## Change in volume per atom, distance to the site's neighbours and substitution energy for a set of bromine-doped crystals

In this example we computed the change in volume per atom, distance to the site's neighbours and substitution energy of 9 bromine-doped crystals. Every calculation used PET-OMat-S and was run in UPET 0.3.1.

```
crystal,crystal structure,defect,change in volume (%),mean distance to neighbours (Å),substitution energy (eV)
WSi2,P6_222,"Br-doped, cell of 27 atoms",2.5,2.74,4.70
Ge2Se3S,C2,"Br-doped, +2% biaxial strain in the (100) plane, cell of 36 atoms",0.7,2.59,0.08
Cd4Se3S,P-43m,"Br-doped, cell of 32 atoms",2.2,2.96,-0.06
Rb2TeS,P3,"Br-doped, cell of 36 atoms",-1.1,3.39,-1.56
ZrHfGe2S2,P4mm,"Br-doped, cell of 24 atoms",1.6,2.85,1.54
Na2Ga2Se3,C2/m,"Br-doped, cell of 28 atoms",1.7,2.77,0.14
GaAs,zinc blende,"Br-doped, cell of 54 atoms",1.6,2.83,0.59
CdHg5SeS5,P3m1,"Br-doped, cell of 36 atoms",1.9,3.04,-0.67
Hf2S,P6_3/mmc,"Br-doped, cell of 24 atoms",1.1,2.74,2.41
```

Next we compared the substitution energy with the distance to the site's neighbours. Crystals with a higher substitution energy mostly had a smaller distance to the site's neighbours, though not in every case. The trend breaks for Br-doped ZrHfGe2S2 and Br-doped Ge2Se3S. Although the substitution energy of Br-doped ZrHfGe2S2 is higher (1.54 eV, compared with 0.08 eV for Br-doped Ge2Se3S), the distance to the site's neighbours of Br-doped ZrHfGe2S2 is larger (2.85 Å, compared with 2.59 Å). The distance to the site's neighbours was largest for Br-doped Rb2TeS at 3.39 Å and smallest for Br-doped Ge2Se3S at 2.59 Å.